Crystals of space group C2/m: volume per atom and density

Using SevenNet at the SevenNet-l3i5+D3(BJ) level, we obtained the volume per atom and density of 18 crystals of space group C2/m, as listed below. Unlike the other columns, the mean atomic mass is obtained from the formula rather than from the calculations.

| crystal | mean atomic mass (u) | volume per atom (Å³) | density (g/cm³) |
|---|---|---|---|
| YIn3N4 | 61.2 | 13.19 | 7.70 |
| TaNbO5 | 50.6 | 14.15 | 5.93 |
| ZrHf3S8 | 73.6 | 21.76 | 5.62 |
| ZrHfS4 | 66.3 | 21.86 | 5.04 |
| HfGe3O8 | 43.7 | 10.30 | 7.05 |
| WMoTeSe3 | 107.4 | 20.93 | 8.52 |
| Sb2Se3 | 96.1 | 26.01 | 6.13 |
| Mg4ZnO5 | 24.3 | 9.44 | 4.27 |
| Zn3Bi2S2Cl8 | 64.1 | 23.89 | 4.46 |
| ScAlO3 | 24.0 | 11.33 | 3.52 |
| Sb2TeSe4 | 98.1 | 31.49 | 5.18 |
| Sb2Te2O | 102.9 | 26.45 | 6.46 |
| In2Si2O7 | 36.2 | 12.21 | 4.92 |
| CdSiO3 | 37.7 | 12.06 | 5.19 |
| SbSeS | 77.6 | 24.21 | 5.32 |
| GeAs | 73.8 | 22.78 | 5.38 |
| Sb2Te2Se | 115.5 | 29.69 | 6.46 |
| Ca2Ti2MnO8 | 27.6 | 12.10 | 3.79 |

At 31.49 Å³, the volume per atom of Sb2TeSe4 is the largest in the table. That of Mg4ZnO5, 9.44 Å³, is the smallest. Across the table, mean atomic mass and volume per atom broadly rise together. One departure from this trend involves WMoTeSe3 and Zn3Bi2S2Cl8: although the mean atomic mass of WMoTeSe3 is higher (107.4 u versus 64.1 u), its volume per atom, 20.93 Å³, is smaller than that of Zn3Bi2S2Cl8, 23.89 Å³. Of the crystals in the table, 5 contain antimony. Their mean volume per atom is 27.57 Å³, whereas that of the others is 15.85 Å³.